Here we look at 13 crystals that contain tin. Their density of states near the Fermi level, formation energy and mean nearest-neighbour distance were calculated with PBE+D3(BJ) in CP2K and are given in the table.

| crystal | DOS within 0.2 eV of the Fermi level (states/eV per atom) | formation energy (eV/atom) | mean nearest-neighbour distance (Å) |
|---|---|---|---|
| GeSn3C2 (P3m1) | 0.2 | 0.8290 | 2.279 |
| Li4SiSnP4 (Amm2) | 0.2 | −0.1824 | 2.377 |
| SnPbSO2 (I4mm) | 0.4 | −0.8659 | 2.394 |
| SnPbSeO2 (I4mm) | 0.4 | −0.8711 | 2.423 |
| CuSn (NiAs type) | 0.3 | 0.0115 | 2.619 |
| SnP (I4mm) | 0.3 | −0.0614 | 2.630 |
| CdSnS2 (P4/mmm) | 0.2 | −0.5952 | 2.807 |
| SnP (WC type) | 0.4 | 0.1204 | 2.808 |
| Ag2AuSn3 (Cmmm) | 0.4 | 0.0546 | 3.066 |
| CaSn (Cmcm) | 0.5 | −0.7038 | 3.078 |
| Na2InSn (P6_3/mmc) | 0.5 | −0.1361 | 3.085 |
| InSn (NiAs type) | 0.5 | 0.0748 | 3.088 |
| LaSn2 (Cmmm) | 0.5 | −0.7285 | 3.223 |

The density of states near the Fermi level and the mean nearest-neighbour distance mostly rise together here. SnPbSO2 and CdSnS2 go against this. Although SnPbSO2 has the higher density of states near the Fermi level of the two, 0.4 states/eV per atom against 0.2 states/eV per atom, its mean nearest-neighbour distance is smaller, 2.394 Å against 2.807 Å. SnPbSeO2 and SnP (I4mm) are another exception: SnPbSeO2 has the higher density of states near the Fermi level (0.4 states/eV per atom against 0.3 states/eV per atom), yet its mean nearest-neighbour distance is smaller, at 2.423 Å compared with 2.630 Å. The mean nearest-neighbour distance spans from 2.279 Å for GeSn3C2 to 3.223 Å for LaSn2.